Calculated values of the volume per atom, elastic constant C33 and formation energy are reported for 7 crystals that contain cadmium. The unnamed code was used throughout, with PBEsol as the method.

```
crystal     structure  volume per atom (Å³)  C33 (GPa)  formation energy (eV/atom)
Ga2CdTe4          I-4                  31.4      47.23                       −0.33
Cd4HgTe5          I-4                  34.2      52.81                       −0.33
SrCdSi          P-6m2                  26.1      60.14                       −0.35
CdAs2          I4_122                  24.6      90.80                       −0.04
Cd4Hg2SeS5       P3m1                  25.5      92.45                       −0.48
Cd2TeSe          R-3m                  24.6      93.02                       −0.35
Al3Cd           P-6m2                  17.6     103.51                        0.06
```

The elastic constant C33 ranges from 47.23 GPa for Ga2CdTe4 to 103.51 GPa for Al3Cd. A tendency for the volume per atom to be smaller in crystals whose elastic constant C33 is higher can be seen in the table. A deviation is observed for Cd4HgTe5 compared with Ga2CdTe4. Its elastic constant C33 is higher (52.81 GPa against 47.23 GPa), but its volume per atom (34.2 Å³) is larger than that of Ga2CdTe4 (31.4 Å³).